**Crystals that contain beryllium: effective electron mass and band gap**

This table contains 6 crystals that contain beryllium. Their effective electron mass and band gap were computed with TPSS in Quantum ESPRESSO. Prior to these calculations, the structures were relaxed with r2SCAN. The mean atomic mass listed in the table is obtained from the formula alone.

```
crystal           structure  mean atomic mass (u)  electron mass (mₑ)  band gap (eV)
ZnBe2F6                C222                  21.9                0.80          6.566
Mg3Be3Cd2S8            Cmm2                  36.3                0.26          3.048
Mg3ZnBe2Cd2S8            P2                  39.9                0.24          2.816
Mg3Zn2BeCd2S8          Cmm2                  43.4                0.22          2.582
BeAl2C2               P-3m1                  17.4                0.37          1.104
Be2C           antifluorite                  10.0                0.29          1.076
```

As a rule, crystals whose effective electron mass is larger have a lower mean atomic mass. One departure is seen for ZnBe2F6, whose effective electron mass of 0.80 mₑ is larger than the 0.29 mₑ of Be2C, while its mean atomic mass of 21.9 u is higher than the 10.0 u of Be2C. Values of effective electron mass extend from 0.22 mₑ, calculated for Mg3Zn2BeCd2S8, up to 0.80 mₑ, calculated for ZnBe2F6.